## Computed formation energy and minimum direct gap of selected crystals that contain indium

For 12 crystals that contain indium, the formation energy and minimum direct gap given here were calculated with PBEsol, using Quantum ESPRESSO. Unlike the other columns, the mean atomic mass comes from the formula alone and not from the calculations.

```
crystal	structure	mean atomic mass (u)	formation energy (eV/atom)	minimum direct gap (eV)
La2ScInO6	Fm-3m	53.4	-2.8735	2.93
Sc3AlIn2N6	C2/m	39.6	-1.1649	1.34
YAl4InN6	Cm	33.0	-1.1570	2.22
InSnBr3	Pnma	94.6	-0.8344	1.91
YAlIn2N4	I-4	50.2	-0.7246	1.57
ScGa2InN4	P-42m	44.4	-0.6832	1.84
ScInBN3	Cm	35.4	-0.6750	1.80
Ga5InN6	P31m	45.6	-0.5011	1.36
Al3InAs3N	Cm	54.3	-0.4485	0.52
Al2In2AsP3	Pmm2	56.4	-0.3617	1.26
AlIn3N4	Pm	53.4	-0.3573	0.35
InBSbP	R3m	69.6	0.1217	0.65
```

At 2.93 eV, the minimum direct gap of La2ScInO6 is the largest listed here. The smallest value, 0.35 eV, is that of AlIn3N4. In general, the formation energy tends to be lower where the minimum direct gap is larger, though not in every case. ScGa2InN4 goes against this trend. Its minimum direct gap is larger than that of Sc3AlIn2N6, 1.84 eV against 1.34 eV. Yet its formation energy is higher, -0.6832 eV/atom against -1.1649 eV/atom.